### Calculated volume per atom, estimated Vickers hardness, transverse speed of sound and longitudinal speed of sound of crystals of space group Cm

This section treats 9 crystals of space group Cm. The table gives their volume per atom, estimated Vickers hardness, transverse speed of sound and longitudinal speed of sound, each computed with PBEsol in the unnamed plane-wave code.

| crystal | volume per atom (Å³) | estimated Vickers hardness (GPa) | transverse speed of sound (km/s) | longitudinal speed of sound (km/s) |
|---|---|---|---|---|
| B4AsP3 | 12.0 | 23.28 | 6.503 | 10.047 |
| Al2B4Sb2As3P | 17.7 | 10.46 | 3.852 | 6.394 |
| Al5GaAs3P3 | 21.6 | 6.54 | 3.595 | 6.380 |
| Ga5AsP4 | 20.6 | 7.70 | 3.399 | 5.822 |
| Al4SbAs3 | 24.3 | 5.26 | 2.998 | 5.393 |
| Al3InSbAs3 | 25.6 | 4.95 | 2.728 | 4.901 |
| GaIn2AsP2 | 24.4 | 5.23 | 2.647 | 4.790 |
| Al4In2Sb4AsP | 28.2 | 4.04 | 2.423 | 4.439 |
| AlIn2SbAs2 | 28.2 | 4.11 | 2.290 | 4.186 |

For the 4 crystals that contain indium, the volume per atom averages 26.6 Å³. The remaining crystals average 19.2 Å³. A larger volume per atom tends to go with a lower estimated Vickers hardness in this table.